Here we collect calculated defect formation energy and maximum shift of a host atom for 16 point defects in crystals that contain indium. The calculations used PBE and were run in Quantum ESPRESSO 7.5.

\begin{tabular}{lrrrr}
\hline
crystal & crystal structure & defect & defect formation energy (eV) & max. shift of a host atom (Å) \\
\hline
GaInS3 & R32 & Ga-on-In antisite, cell of 30 atoms & 0.1 & 0.127 \\
GaInO3 & R-3 & In-on-Ga antisite, cell of 40 atoms & 0.8 & 0.150 \\
Cs2LiInBr6 & Fm-3m & H interstitial, cell of 31 atoms & 1.2 & 0.578 \\
Al3In2Sb4As & R3m & Sb-on-Al antisite (site 2 of 3), cell of 30 atoms & 1.6 & 0.275 \\
GaInAsP & R3m & As-on-In antisite, −0.75\% biaxial strain in the (0001) plane, cell of 28 atoms & 1.6 & 0.109 \\
Mn2In2O7 & Fd-3m & O vacancy (2-fold site), cell of 43 atoms & 2.6 & 0.229 \\
AlInAsP & Pm & In-on-As antisite (site 2 of 3), cell of 24 atoms & 2.7 & 0.230 \\
Ga2In2AsP3 & R3m & In vacancy (next to 1 As and 3 P), cell of 31 atoms & 3.1 & 0.383 \\
GaInP2 & P-4m2 & In vacancy, cell of 31 atoms & 3.9 & 0.287 \\
Ta6InSn & Pm-3 & Sn vacancy, cell of 31 atoms & 4.0 & 0.095 \\
ScInN2 & Amm2 & In vacancy (site 2 of 3), cell of 23 atoms & 4.1 & 0.181 \\
Al3InN4 & Pm-3m & Al vacancy, cell of 31 atoms & 4.9 & 0.210 \\
GaIn3O6 & R3 & In interstitial, cell of 41 atoms & 5.0 & 0.685 \\
AlInO3 & R3c & In vacancy, cell of 39 atoms & 7.7 & 0.199 \\
YSc2InN4 & R3m & Y vacancy, cell of 31 atoms & 7.9 & 0.157 \\
Sc2Al3In3N8 & Cmm2 & Al vacancy (site 2 of 2), cell of 31 atoms & 8.8 & 0.534 \\
\hline
\end{tabular}

Looking at the defect formation energy column, the largest value is 8.8 eV for the Al vacancy in Sc2Al3In3N8 and the smallest is 0.1 eV for the Ga-on-In antisite in GaInS3. The maximum shift of a host atom and the defect formation energy do not appear to be related in any clear way for these crystals. If we separate out the 3 crystals that contain scandium, their mean defect formation energy comes to 6.9 eV, against 3.0 eV for the rest.

The defects are neutral, and their energies are for atoms exchanged with the pure elements.